Maximum gap near the Fermi level, distance to the site's neighbours and maximum atomic spin moment across a set of point defects in crystals that contain tungsten

The table below lists the maximum gap near the Fermi level, distance to the site's neighbours and maximum atomic spin moment of 9 point defects in crystals that contain tungsten. All values were calculated with r2SCAN in VASP.

```
crystal  crystal structure                      defect  max. gap near the Fermi level (eV)  mean distance to neighbours (Å)  max. spin moment of an atom (μB)
HfWO5                   Cc  Nb-doped, cell of 28 atoms                                2.15                             2.02                               0.6
Mg3WN4              Pmn2_1   V-doped, cell of 32 atoms                                3.19                             1.81                               0.2
SrWO4               I4_1/a                     6.25% N                                2.81                             1.86                               0.5
WSnO5                   Pm  Ta-doped, cell of 28 atoms                                2.04                             2.00                               0.2
Na2WO4              spinel  Ta-doped, cell of 28 atoms                                5.15                             1.86                               0.2
WO3                 P6/mmm                    16.7% Hf                                0.71                             2.03                               0.2
Cu2WS4                   –             6.25% As, sheet                                1.11                             2.40                               0.2
Mn3WO6                 R-3  Mo-doped, cell of 40 atoms                                0.73                             1.94                               4.5
BaWO4               I4_1/a   V-doped, cell of 24 atoms                                3.80                             1.72                               0.2
```

Crystals with a larger distance to the site's neighbours mostly have a smaller maximum gap near the Fermi level, although this is a tendency and not a strict rule. Nb-doped HfWO5 departs from this tendency: its distance to the site's neighbours is larger than that of Mo-doped Mn3WO6 (2.02 Å against 1.94 Å), yet its maximum gap near the Fermi level is larger (2.15 eV against 0.73 eV). Of the crystals in the table, Cu2WS4 with 6.25% As has the largest distance to the site's neighbours, at 2.40 Å, and V-doped BaWO4 has the smallest distance to the site's neighbours, at 1.72 Å.